The table lists density of states near the Fermi level, mean nearest-neighbour distance and formation energy for 12 crystals of space group P-6m2 that contain sulfur. I calculated all values with PBE+D3(BJ) in VASP.

\begin{tabular}{lrrr}
\hline
crystal & DOS within 0.2 eV of the Fermi level (states/eV per atom) & mean nearest-neighbour distance (Å) & formation energy (eV/atom) \\
\hline
NbTeS & 1.16 & 2.638 & -0.77 \\
TaMoS4 & 0.39 & 2.433 & -1.07 \\
NbPS4 & 0.61 & 2.434 & -0.46 \\
TaTeS & 1.10 & 2.641 & -0.70 \\
GaAgSeS & 0.42 & 2.413 & -0.10 \\
HfReSe2S2 & 0.42 & 2.530 & -0.69 \\
VMoS4 & 0.32 & 2.369 & -1.00 \\
TaAlS4 & 0.92 & 2.432 & -0.85 \\
TaMoTe2S2 & 0.58 & 2.596 & -0.71 \\
NaGaS2 & 0.61 & 2.466 & -0.28 \\
TiNbS4 & 0.52 & 2.446 & -1.21 \\
TaBiS4 & 0.74 & 2.614 & -0.48 \\
\hline
\end{tabular}

Crystals with a larger mean nearest-neighbour distance mostly have a higher density of states near the Fermi level too. HfReSe2S2 and TaAlS4 go against this. HfReSe2S2 has the larger mean nearest-neighbour distance (2.530 Å against 2.432 Å), yet its density of states near the Fermi level is lower: 0.42 states/eV per atom against 0.92 states/eV per atom. The mean nearest-neighbour distance hardly differs between TaMoS4 (2.433 Å) and TaAlS4 (2.432 Å). The density of states near the Fermi level does: 0.39 states/eV per atom against 0.92 states/eV per atom. Of all entries, TaTeS has the largest mean nearest-neighbour distance (2.641 Å) and VMoS4 the smallest (2.369 Å).

Not all of these crystals are known to be makeable. Some are only hypothetical, and calculations like these do not settle the question.